We calculated the phonon-limited hole mobility at 300 K, lattice parameter a and density of 6 crystals of space group R3m that contain selenium. The method was PBEsol, and the program was Quantum ESPRESSO 7.5. For the mobility, the bands were fitted to HSE06 in VASP, and the electron–phonon couplings come from a GGA in Quantum ESPRESSO. The mean atomic mass in the table comes from the formula alone. No calculation was needed for it.

```
crystal   hole mobility at 300 K (cm²/(V s))  a (Å)  density (g/cm³)  mean atomic mass (u)
ZnBeTeSe                              241.71  3.976             5.26                  70.2
ZnBeSe2                               144.46  3.806             4.93                  58.1
YInSeS                                125.16  3.988             5.01                  78.7
BeCdSeS                                63.21  3.858             4.67                  58.1
ZnCdSeS                                56.11  4.016             5.12                  72.2
MgCdSeS                                19.83  4.154             4.06                  61.9
```

In this table, the lattice parameter a mostly falls as the phonon-limited hole mobility at 300 K rises. A few crystals may depart from this. The trend does not hold for ZnBeTeSe and ZnBeSe2. ZnBeTeSe has a higher phonon-limited hole mobility at 300 K than ZnBeSe2 (241.71 cm²/(V s) and 144.46 cm²/(V s)). Its lattice parameter a of 3.976 Å is still larger than the 3.806 Å of ZnBeSe2. The phonon-limited hole mobility at 300 K of ZnBeTeSe is the highest in this set, at 241.71 cm²/(V s). At the other end, MgCdSeS has a phonon-limited hole mobility at 300 K of 19.83 cm²/(V s). The 3 crystals that contain cadmium have a mean phonon-limited hole mobility at 300 K of 46.38 cm²/(V s). For the others, the mean is 170.44 cm²/(V s).